Mean nearest-neighbour distance and band gap of crystals with the cubic perovskite structure

This brief covers 13 crystals with the cubic perovskite structure. For each, it gives mean nearest-neighbour distance and band gap. The values come from LDA calculations run in VASP.

| crystal | mean nearest-neighbour distance (Å) | band gap (eV) |
|---|---|---|
| CsSrF3 | 2.5223 | 6.27 |
| NaTaO3 | 2.1250 | 2.21 |
| LiCdCl3 | 2.7367 | 1.68 |
| ScAlO3 | 1.9383 | 1.42 |
| CaLiH3 | 1.9094 | 0.91 |
| NaSbO3 | 2.1084 | 0.00 |
| BaCuH3 | 2.0669 | 0.00 |
| TiBiO3 | 2.1068 | 0.00 |
| BaVO3 | 2.0929 | 0.00 |
| NaMoSe3 | 2.6575 | 0.00 |
| NaMoS3 | 2.5225 | 0.00 |
| BaInH3 | 2.2692 | 0.00 |
| SrGeSe3 | 2.6994 | 0.00 |

Knowing the mean nearest-neighbour distance of a crystal here says little about its band gap. CsSrF3 and NaMoS3 match closely in mean nearest-neighbour distance (2.5223 Å, 2.5225 Å). They part clearly in band gap (6.27 eV, 0.00 eV).